The mean nearest-neighbour distance and band gap shown in the table for 9 sheets that contain cadmium are not measured but computed, using PBE+D3(BJ) as implemented in VASP.

```
crystal                        form  mean nearest-neighbour distance (Å)  band gap (eV)
CdF2         turned 180°, F over Cd                               2.2834           3.24
CdO                    single layer                               2.2886           0.00
HfCdCl6                    3 layers                               2.4844           3.67
Cd2PCl      turned 180°, Cd over Cd                               2.5466           0.00
CdSnS3                     3 layers                               2.5670           0.00
CdCl2          parallel, Cl over Cd                               2.6565           3.75
CdGe2SnTe2             single layer                               2.7006           0.00
CdIBr                      4 layers                               2.8813           1.62
CdGeI4                     3 layers                               3.0023           1.86
```

In this table, the mean nearest-neighbour distance and the band gap show no clear relation to each other. A close similarity in mean nearest-neighbour distance does not guarantee one in band gap. CdF2 (2.2834 Å) and CdO (2.2886 Å) are a case in point, with a band gap of 3.24 eV and 0.00 eV. The two ends of the table in mean nearest-neighbour distance are CdGeI4, with 3.0023 Å, and CdF2, with 2.2834 Å, the former having the largest mean nearest-neighbour distance and the latter the smallest mean nearest-neighbour distance.